### Crystals of space group I-4m2 that contain tin: band gaps

The data set covers 7 crystals of space group I-4m2 that contain tin. Their band gaps are computed values, from PBE calculations run in CP2K 2026.2. The calculations use structures previously relaxed with a different method, PBEsol. Please note that the mean atomic mass is fixed by the formula alone and is not one of the calculated quantities.

| crystal | mean atomic mass (u) | band gap (eV) |
|---|---|---|
| TiSnO4 | 38.4 | 2.31 |
| HfSi2SnO8 | 40.1 | 2.77 |
| GeSnO4 | 42.6 | 1.16 |
| Hf2GeSnO8 | 56.4 | 3.29 |
| ScSnSbS4 | 59.1 | 0.15 |
| Si4Ge5Sn | 59.4 | 0.23 |
| CsRbSnI6 | 122.1 | 0.00 |

On the whole, band gap and mean atomic mass move in opposite directions: where the band gap is larger, the mean atomic mass tends to be lower. The trend does not hold for Hf2GeSnO8 and TiSnO4. Although Hf2GeSnO8 has the larger band gap of the two (3.29 eV versus 2.31 eV), its mean atomic mass of 56.4 u is higher than that of TiSnO4 (38.4 u). Of the crystals listed, CsRbSnI6 has the smallest band gap (0.00 eV) and Hf2GeSnO8 the largest (3.29 eV).